This table contains calculated values of density, formation energy and volume per atom for 16 crystals of space group I4/m. The calculations used PET-OMAD-S and were carried out in UPET. The mean atomic mass follows from the chemical formula and is therefore not an output of the calculations.

```
crystal	density (g/cm³)	formation energy (eV/atom)	mean atomic mass (u)	volume per atom (Å³)
AgW4	17.56	0.42	168.65	15.95
B2Te5	6.15	0.24	94.23	25.45
W4Mo	17.66	0.00	166.26	15.63
Tl2Te5	7.32	-0.03	149.54	33.90
TiW4	16.65	-0.07	156.65	15.62
TaMo4	11.92	-0.09	112.95	15.74
In2Te5	6.21	-0.20	123.95	33.16
YIn4N5	7.93	-0.26	61.82	12.94
Al4Pt	6.65	-0.38	60.60	15.13
Hf5Te4	11.05	-0.70	155.87	23.42
Nb4CN4	7.20	-0.99	48.85	11.27
Ti5Se4	5.83	-1.15	61.69	17.58
Nb4N5	7.37	-1.25	49.07	11.05
HfNb4N5	9.57	-1.38	62.01	10.76
Ti5S4	4.26	-1.43	40.84	15.93
ZrTi4N5	5.95	-1.93	35.27	9.85
```

Crystals with a higher density mostly have a higher mean atomic mass as well. Compare Nb4N5 (density 7.37 g/cm³, mean atomic mass 49.07 u) with B2Te5 (density 6.15 g/cm³, mean atomic mass 94.23 u). Here the crystal with the higher density has the lower mean atomic mass. Although the atoms of B2Te5 are heavier on average than those of Nb4N5, B2Te5 has the lower density. Its atoms take up more room, 25.45 Å³ compared with 11.05 Å³, and this outweighs the higher mass. The largest value of density is found for W4Mo, the smallest for Ti5S4. The two values are 17.66 g/cm³ and 4.26 g/cm³. Tl2Te5 and Nb4N5 have nearly the same density (7.32 g/cm³ and 7.37 g/cm³) but clearly different mean atomic masses (149.54 u and 49.07 u). Averaged over the 3 crystals that contain tungsten, the density is 17.29 g/cm³. Averaged over the rest, it is 7.49 g/cm³.